Results for crystals that contain strontium: band gap, volume per atom and formation energy

We calculated the band gap, volume per atom and formation energy of 8 crystals that contain strontium with r2SCAN+D3(BJ) in GPAW 26.7.0 and give the results in the table.

```
crystal   structure  band gap (eV)  volume per atom (Å³)  formation energy (eV/atom)
SrC2         I4/mmm           1.95                 18.78                     −0.1935
SrPbBr4      P4/nmm           3.00                 31.94                     −1.7674
SrO       rock salt           3.84                 17.07                     −3.0327
SrZn2As2      P-3m1           0.78                 21.91                     −0.8165
Sr2N           R-3m           0.00                 29.29                     −0.7067
SrBiS2F      P4/nmm           0.97                 22.63                     −2.0702
SrPbF4       P4/nmm           4.59                 16.07                     −3.3097
SrAl2C2       P-3m1           0.74                 13.99                     −0.2719
```

The band gap is largest for SrPbF4 (4.59 eV) and smallest for Sr2N (0.00 eV). In most cases a crystal whose formation energy is higher than another's has a band gap that is smaller. This does not hold for SrC2 against SrZn2As2. With −0.1935 eV/atom its formation energy is higher than the −0.8165 eV/atom of SrZn2As2, but its band gap is larger: 1.95 eV compared with 0.78 eV.